## Survey of defect formation energy and density of states near the Fermi level in point defects in crystals that contain niobium

Calculations with PBE in VASP gave the defect formation energy and density of states near the Fermi level of the 9 point defects in crystals that contain niobium shown below.

| crystal | crystal structure | defect | defect formation energy (eV) | DOS within 0.4 eV of the Fermi level (states/eV per atom) |
|---|---|---|---|---|
| NbRu3 | Cu3Au type | Nb-on-Ru antisite, cell of 32 atoms | 0.982 | 1.09 |
| Ti5Nb2N7 | C2/m | N vacancy (site 4 of 4), cell of 41 atoms | 2.164 | 0.43 |
| Nb4PC2S | P-6m2 | S vacancy, +2.4% biaxial strain in the (0001) plane, cell of 31 atoms | 2.410 | 0.40 |
| NbSe2 | – | Se vacancy, sheet, cell of 35 atoms | 1.105 | 0.39 |
| YNbSi4 | Amm2 | Nb interstitial, cell of 31 atoms | 1.595 | 0.38 |
| Nb3CN2 | P-6m2 | N vacancy, cell of 23 atoms | 3.677 | 0.37 |
| TiNb2Mo2N5 | P3m1 | Nb vacancy (site 2 of 2), cell of 39 atoms | 1.638 | 0.37 |
| TiNb3N4 | P-6m2 | N vacancy (next to 3 Nb and 3 Ti), cell of 31 atoms | 3.772 | 0.35 |
| BaSrNb2O6 | P4/mmm | O vacancy (6-fold site), cell of 29 atoms | 6.063 | 0.29 |

Crystals with a higher defect formation energy tend to have a lower density of states near the Fermi level. The trend does not hold for the N vacancy in Ti5Nb2N7 against the Se vacancy in NbSe2. Although the N vacancy in Ti5Nb2N7 has a higher defect formation energy, 2.164 eV compared with 1.105 eV, its density of states near the Fermi level of 0.43 states/eV per atom is higher than the 0.39 states/eV per atom of the Se vacancy in NbSe2. Of all entries, the Nb-on-Ru antisite in NbRu3 has the highest density of states near the Fermi level, at 1.09 states/eV per atom. The O vacancy in BaSrNb2O6 has the lowest, at 0.29 states/eV per atom.

The energies refer to neutral defects, with the pure elements as the source and sink of atoms.